### Values of density of states near the Fermi level, density and lattice parameter a for a set of crystals with the rock-salt structure

We look at 11 crystals with the rock-salt structure in this table. The columns hold the density of states near the Fermi level, density and lattice parameter a. Every value was calculated with the unnamed code using r2SCAN+SOC.

```
crystal	DOS within 0.2 eV of the Fermi level (states/eV per atom)	density (g/cm³)	a (Å)
TaC	0.3	14.4	4.46
HfC	0.1	12.7	4.64
GaP	0.5	5.0	5.12
ThN	0.5	11.8	5.17
ScS	0.5	3.6	5.21
ScP	0.1	3.4	5.32
GaAs	0.5	6.3	5.33
ScSe	0.6	5.1	5.46
ThS	0.6	9.4	5.72
ThSe	0.7	9.8	5.94
ThTe	0.8	9.5	6.32
```

There is a trend here. As the density of states near the Fermi level goes up, the lattice parameter a tends to go up too. Expect some exceptions. The trend does not hold for every pair. Compare GaP with ScP. The density of states near the Fermi level of GaP is 0.5 states/eV per atom, that of ScP is 0.1 states/eV per atom. But the lattice parameter a of GaP is smaller, at 5.12 Å against 5.32 Å.